I calculated the volume per atom, maximum atomic spin moment and formation energy of 9 crystals of space group R-3m with PBE in VASP 6.6.1, and the table below lists the results.

\begin{tabular}{lrrr}
\hline
crystal & volume per atom (Å³) & max. spin moment of an atom (μB) & formation energy (eV/atom) \\
\hline
Lu2V17C3 & 14.1 & 0.0 & -0.10 \\
Y4Co9Si5 & 14.2 & 0.0 & -0.64 \\
Ni3Pd & 12.2 & 0.7 & 0.07 \\
Co6CuSn4 & 14.9 & 0.9 & 0.14 \\
Co7Ni6W13 & 13.1 & 0.9 & -0.02 \\
Ta11V2Co13 & 13.7 & 1.2 & -0.24 \\
Co2NiCu & 11.2 & 1.7 & 0.07 \\
Y2Ga2Fe15 & 13.3 & 2.2 & -0.06 \\
CaSm & 40.6 & 5.7 & 0.02 \\
\hline
\end{tabular}

The volume per atom of CaSm, 40.6 Å³, is the largest volume per atom here, while that of Co2NiCu, 11.2 Å³, is the smallest volume per atom. Sorting by the formation energy does not bring the volume per atom into any recognisable order.